# Calculated values of defect formation energy and maximum shift of a host atom for point defects in crystals that contain silicon

Using UPET with PET-OMAD-S+D3(BJ), I obtained the defect formation energy and maximum shift of a host atom of 10 point defects in crystals that contain silicon, listed in the table below.

```
crystal    crystal structure                                                            defect  defect formation energy (eV)  max. shift of a host atom (Å)
Si7SnC8                   Cm                        Si vacancy (site 5 of 7), cell of 31 atoms                          7.63                           0.76
SiO2                      P1                         O vacancy (site 6 of 8), cell of 23 atoms                          1.07                           0.29
RuSi                   P2_13                                      Ru vacancy, cell of 31 atoms                          1.65                           0.17
MoSi2                 P6_222                                      Si vacancy, cell of 26 atoms                          0.80                           0.15
Si3Ge4Sn3                R3m       Ge-on-Sn antisite (next to 1 Ge and 3 Si), cell of 30 atoms                         -0.18                           0.14
HfSiC2                   R3m                                  H interstitial, cell of 29 atoms                         -0.35                           0.13
IrSi                   P2_13                                      Si vacancy, cell of 31 atoms                          0.55                           0.12
SiC              zinc blende                                  H interstitial, cell of 55 atoms                          1.51                           0.12
W2MoSi6                 C222  Mo-on-Si antisite (next to 3 Mo, 5 Si and 2 W), cell of 36 atoms                          2.67                           0.08
Si3Ge3N8                R-3m                 Ge-on-Si antisite (6-fold site), cell of 28 atoms                          2.56                           0.07
```

I could not identify a clear trend linking the defect formation energies to the maximum shifts of a host atom in this set. The 3 crystals that contain carbon have a mean maximum shift of a host atom of 0.34 Å, compared with 0.15 Å for the others.